This table holds the elastic constant C13, lattice parameter a and Young's modulus for 9 crystals of space group P-4m2 that contain palladium. None of it is measured: the numbers were computed with MACE-MPA-0, using MACE. A calculation like this cannot show whether each crystal can be made, and a few of them are known only on paper.

```
crystal        C13 (GPa)  a (Å)  Young's modulus (GPa)
Mg3Cu8Pd            71.6   4.92                  115.1
LiMg2In2Pd3         69.9   4.61                   83.3
Ti2MnAl2FePd2      107.6   4.27                  158.0
Sc2Al3Pd3           89.8   3.97                  101.1
Mg2Co3Pd3C2         96.5   3.95                  140.2
Fe3Co2Pd7          141.4   3.83                  207.1
Mn2Co3Pd3          130.3   3.77                  173.4
Mn2Ni3Pd3          124.8   3.76                  180.2
FeCo2Ni4Pd         155.6   3.61                  246.0
```

The largest lattice parameter a belongs to Mg3Cu8Pd, with 4.92 Å, and the smallest lattice parameter a to FeCo2Ni4Pd, with 3.61 Å. Crystals with a higher elastic constant C13 tend to have a smaller lattice parameter a, though this is a tendency and not a strict rule. Take Fe3Co2Pd7 (elastic constant C13 141.4 GPa, lattice parameter a 3.83 Å) and Mn2Ni3Pd3 (elastic constant C13 124.8 GPa, lattice parameter a 3.76 Å). The first has the higher elastic constant C13, but its lattice parameter a is larger, which goes against the trend. Split the table in two: the 3 crystals that contain magnesium average 4.49 Å in lattice parameter a, and the rest average 3.87 Å.